Calculated maximum atomic spin moment, outward shift of the neighbours, maximum gap near the Fermi level and maximum shift of a host atom for gallium vacancies

Below are the maximum atomic spin moment, outward shift of the neighbours, maximum gap near the Fermi level and maximum shift of a host atom of 7 gallium vacancies. They were calculated with the unnamed plane-wave code, using PBEsol.

```
crystal,crystal structure,defect,max. spin moment of an atom (μB),mean outward shift of neighbours (Å),max. gap near the Fermi level (eV),max. shift of a host atom (Å)
AlGa3InP5,R3m,"Ga vacancy (site 1 of 3), cell of 39 atoms",0.202,-0.1,1.03,0.18
ScGaCu2O4,P-3m1,"Ga vacancy, cell of 31 atoms",0.214,0.2,1.70,0.22
Al2GaInN4,Pmm2,"Ga vacancy, cell of 31 atoms",0.462,0.2,1.00,0.23
AlGa3O6,R3,"Ga vacancy (site 2 of 3), cell of 39 atoms",0.388,0.1,3.11,0.28
CaGa2O4,spinel,"Ga vacancy, cell of 27 atoms",0.404,0.3,2.70,0.33
Ga2O3,C2/m,"Ga vacancy (6-fold site), cell of 29 atoms",0.487,0.2,2.22,0.40
GaInO3,Cm,"Ga vacancy (4-fold site), cell of 29 atoms",0.564,0.4,1.14,0.72
```

The largest outward shift of the neighbours was found for the Ga vacancy in GaInO3, at 0.4 Å. The smallest outward shift of the neighbours belonged to the Ga vacancy in AlGa3InP5, at -0.1 Å. As a tendency, the outward shift of the neighbours was larger for crystals with a larger maximum atomic spin moment. The Ga vacancy in Ga2O3 and the Ga vacancy in CaGa2O4 did not follow this tendency. The Ga vacancy in Ga2O3 had the larger maximum atomic spin moment of the two (0.487 μB against 0.404 μB), but its outward shift of the neighbours of 0.2 Å was smaller than the 0.3 Å of the Ga vacancy in CaGa2O4.